## Point defects in crystals that contain chlorine: gap between filled and empty levels, maximum atomic spin moment, distance to the site's neighbours and change in volume per atom

This screening covers 10 point defects in crystals that contain chlorine. For each crystal, the gap between filled and empty levels, maximum atomic spin moment, distance to the site's neighbours and change in volume per atom were computed at the PBEsol level using the unnamed code.

```
crystal       crystal structure                                                               defect  gap between filled and empty levels (eV)  max. spin moment of an atom (μB)  mean distance to neighbours (Å)  change in volume (%)
LiH3C3N3ClO3                R3m                                            S-doped, cell of 56 atoms                                     0.327                               0.5                            2.054                  0.81
Cs6Cl4O                    R-3c                                           Te-doped, cell of 44 atoms                                     0.000                               0.2                            3.711                  1.93
Sr2CrClO4                  Pbcm                                           Te-doped, cell of 32 atoms                                     0.000                               0.6                            3.522                  1.03
Rb2MnCl6                  Fm-3m                                            I-doped, cell of 36 atoms                                     0.761                               2.8                            2.637                  2.50
CsNiCl3                P6_3/mmc                                                             12.5% Cu                                     0.026                               1.5                            2.426                  0.44
Rb2SnCl6                  Fm-3m                                           Bi-doped, cell of 36 atoms                                     0.064                               0.1                            2.591                  1.25
KCl                        Immm    Se-doped, −1% biaxial strain in the (110) plane, cell of 32 atoms                                     0.180                               0.7                            3.213                  1.24
PbClF                      Pmmn    Se-doped, −2% biaxial strain in the (100) plane, cell of 24 atoms                                     0.000                               0.4                            2.804                  4.85
MnH4Cl2O2                  C2/m                                           Al-doped, cell of 36 atoms                                     0.625                               3.8                            1.886                 −4.24
LiCl                       Immm  Zn-doped, +1.5% biaxial strain in the (110) plane, cell of 54 atoms                                     0.314                               0.4                            2.679                  0.80
```

In this table, the distance to the site's neighbours mostly falls as the gap between filled and empty levels rises. A few crystals may depart from this. The trend does not hold for Zn-doped LiCl and CsNiCl3 with 12.5% Cu. Zn-doped LiCl has a larger gap between filled and empty levels than CsNiCl3 with 12.5% Cu (0.314 eV and 0.026 eV). Its distance to the site's neighbours of 2.679 Å is still larger than the 2.426 Å of CsNiCl3 with 12.5% Cu. The tendency also fails for I-doped Rb2MnCl6 compared with S-doped LiH3C3N3ClO3. The gap between filled and empty levels is 0.761 eV for I-doped Rb2MnCl6 and 0.327 eV for S-doped LiH3C3N3ClO3, so I-doped Rb2MnCl6 has the larger gap between filled and empty levels. The distance to the site's neighbours is 2.637 Å for I-doped Rb2MnCl6 and 2.054 Å for S-doped LiH3C3N3ClO3, so that of I-doped Rb2MnCl6 is larger.